The following table presents calculated values of the volume per atom and maximum zone-centre phonon frequency without LO shift for 10 crystals of space group Pm that contain selenium. The calculations were performed in UPET 0.3.1 with PET-OMAD-S. The column for the mean atomic mass is derived from the formula of each crystal rather than from the calculations.

```
crystal	volume per atom (Å³)	max. phonon at Γ, no LO shift (cm⁻¹)	mean atomic mass (u)
TaVSe5	28.0	395.21	90
Ga4Te3Se3	27.8	274.22	90
Hg2Pb6Se5S3	27.1	292.84	133
ZnCd3Se4	26.6	205.35	90
Zn2Cd2TeSe3	26.6	207.32	90
Zn2Pb6Se5S3	26.4	316.92	117
Cd2Pb6Se5S3	25.8	199.71	122
Mg2Zn2TeSe3	25.7	299.40	68
Hg6Sn2TeSe7	24.2	167.34	133
Be3CdTe2Se2	22.2	524.15	69
```

The volume per atom ranges from 22.2 Å³ for Be3CdTe2Se2 to 28.0 Å³ for TaVSe5. No clear connection between the volume per atom and the mean atomic mass can be discerned in these data. In the sequence Zn2Pb6Se5S3 26.4 Å³, Cd2Pb6Se5S3 25.8 Å³, Hg2Pb6Se5S3 27.1 Å³, where only one element changes down a group, the volume per atom rises at some steps and falls at others.